# Table of calculated mean nearest-neighbour distance and density for crystals of space group Fm-3m

We calculated the mean nearest-neighbour distance and density of 14 crystals of space group Fm-3m using MACE-MPA-0 as implemented in MACE, and the results are collected in the following table. The mean atomic mass given in the table follows from the composition alone and does not depend on the calculations.

```
crystal    mean atomic mass (u)  mean nearest-neighbour distance (Å)  density (g/cm³)
VCr3                         52                               2.5048              7.1
CoPb2TeO6                    70                               2.1522              8.7
Pd3Sn                       109                               2.7808             11.0
V2CdO6                       34                               1.9684              4.8
Ca2ZrTiO6                    32                               2.1402              4.0
HgPb2TeO6                    84                               2.1871              9.2
Cs2HgMoF6                    68                               2.4303              4.4
Ba2TaGaO6                    62                               2.1957              7.6
Ba2CoMoO6                    53                               2.1737              6.2
CsTlCl3                      89                               2.9466              4.0
KLaTa2O6                     64                               2.1883              8.0
Cs2TlFeF6                    64                               2.3216              5.1
CaTi2SnO6                    35                               2.1227              4.8
ScCd2SbO6                    49                               2.1530              6.2
```

The mean nearest-neighbour distance is largest for CsTlCl3 (2.9466 Å) and smallest for V2CdO6 (1.9684 Å). A higher mean atomic mass is mostly found in crystals whose mean nearest-neighbour distance is also larger. Not all pairs follow the trend. For VCr3, the mean nearest-neighbour distance is larger than for CoPb2TeO6 (2.5048 Å against 2.1522 Å), while the mean atomic mass of VCr3 (52 u) is lower than that of CoPb2TeO6 (70 u). A similar mean nearest-neighbour distance, 2.1871 Å for HgPb2TeO6 and 2.1737 Å for Ba2CoMoO6, does not imply a similar mean atomic mass: the values are 84 u and 53 u.